# Crystals of space group R3m that contain selenium and their mean nearest-neighbour distance, minimum optical phonon frequency and shear modulus

The mean nearest-neighbour distance, minimum optical phonon frequency and shear modulus shown here for 11 crystals of space group R3m that contain selenium were obtained by calculation, with SevenNet-0 as the method and SevenNet as the program.

```
crystal      mean nearest-neighbour distance (Å)  min. optical phonon at Γ (cm⁻¹)  shear modulus (GPa)
Mg4Zn4Se3S5                               2.4229                            27.54                   23
AlAgSeO                                   2.3569                            35.52                   17
ZnSnTeSe                                  2.7288                            25.49                   14
Mg2Hg3SeS4                                2.5362                            20.29                   13
ZnCuSe2                                   2.4268                            49.13                   12
Cd5Te4Se                                  2.8141                            19.43                   10
AlAuTeSe                                  2.5202                            35.03                   10
GaAuTeSe                                  2.5433                            32.19                    9
Na2Li2TeSe                                2.8558                            57.53                    9
InAuTeSe                                  2.6693                            18.44                    7
HgPbTeSe                                  2.8509                            18.84                    5
```

Of all the crystals listed, Mg4Zn4Se3S5 has the highest shear modulus (23 GPa) and HgPbTeSe the lowest (5 GPa). The shear modulus and the mean nearest-neighbour distance tend to run against each other. Where the shear modulus is higher, the mean nearest-neighbour distance is mostly smaller. ZnSnTeSe does not fit this tendency: its shear modulus is higher than that of AlAuTeSe (14 GPa against 10 GPa), yet its mean nearest-neighbour distance is larger (2.7288 Å against 2.5202 Å). If we separate out the 7 crystals that contain tellurium, their mean shear modulus is 9 GPa, against 16 GPa for the rest.